The maximum shift of a host atom and outward shift of the neighbours shown below were computed for 8 arsenic vacancies using PBEsol in Quantum ESPRESSO.

| crystal | crystal structure | defect | max. shift of a host atom (Å) | mean outward shift of neighbours (Å) |
|---|---|---|---|---|
| AlB5As6 | Pm | As vacancy (site 4 of 6), cell of 23 atoms | 2.213 | −0.56 |
| Al3InAs3P | Amm2 | As vacancy (next to 3 Al and 1 In), cell of 31 atoms | 0.826 | −0.23 |
| GaIn4As5 | R3m | As vacancy (site 4 of 5), cell of 29 atoms | 0.558 | −0.34 |
| GaInAsN | P3m1 | As vacancy (next to 4 In), cell of 31 atoms | 0.349 | −0.25 |
| In3AsP2 | P3m1 | As vacancy, cell of 23 atoms | 0.343 | −0.19 |
| In4As3P | R3m | As vacancy (site 3 of 3), cell of 31 atoms | 0.321 | −0.19 |
| B5SbAs4 | R3m | As vacancy (site 2 of 4), cell of 29 atoms | 0.184 | 0.15 |
| BaZnAsF | P4/nmm | As vacancy, cell of 31 atoms | 0.156 | −0.16 |

Of all entries, the As vacancy in AlB5As6 shows the largest maximum shift of a host atom and the As vacancy in BaZnAsF the smallest. Crystals with a larger outward shift of the neighbours tend to have a smaller maximum shift of a host atom. An example of an exception is provided by the As vacancy in Al3InAs3P and the As vacancy in GaIn4As5. The outward shift of the neighbours is larger for the As vacancy in Al3InAs3P (−0.23 Å) than for the As vacancy in GaIn4As5 (−0.34 Å), but the maximum shift of a host atom is larger for the As vacancy in Al3InAs3P, at 0.826 Å against 0.558 Å.